Calculated density of states near the Fermi level and maximum atomic spin moment of point defects in crystals that contain oxygen

The table lists the density of states near the Fermi level and maximum atomic spin moment of 10 point defects in crystals that contain oxygen. All values were calculated with r2SCAN+rVV10 in the unnamed code. We used structures relaxed with r2SCAN.

```
crystal	crystal structure	defect	DOS within 0.4 eV of the Fermi level (states/eV per atom)	max. spin moment of an atom (μB)
Ba2ZrRuO6	P4/mmm	Ca-doped, cell of 40 atoms	0.206	1.17
Ba2NbFeO6	P4/mmm	Cu interstitial, cell of 31 atoms	0.171	3.68
Ba2FeBiO6	Fm-3m	H interstitial, cell of 31 atoms	0.134	3.23
CrAg2O2	P-3m1	O vacancy, cell of 34 atoms	0.299	2.54
BaFeO3	P6_3/mmc	S-doped, cell of 30 atoms	0.247	3.78
Ba2RuPbO6	I4/m	O vacancy (6-fold site), cell of 29 atoms	0.128	1.79
Sr2Fe2Se2OF2	I4/mmm	Fe interstitial, cell of 37 atoms	0.193	3.38
V2O3	R-3c	Mn-doped, cell of 40 atoms	0.453	4.04
CaRuPb2O6	R-3	Ca-on-Pb antisite, cell of 30 atoms	0.198	1.51
NbV3O8	Cmmm	O vacancy (site 3 of 3), cell of 23 atoms	0.274	1.36
```

We find no clear link between maximum atomic spin moment and density of states near the Fermi level in these crystals.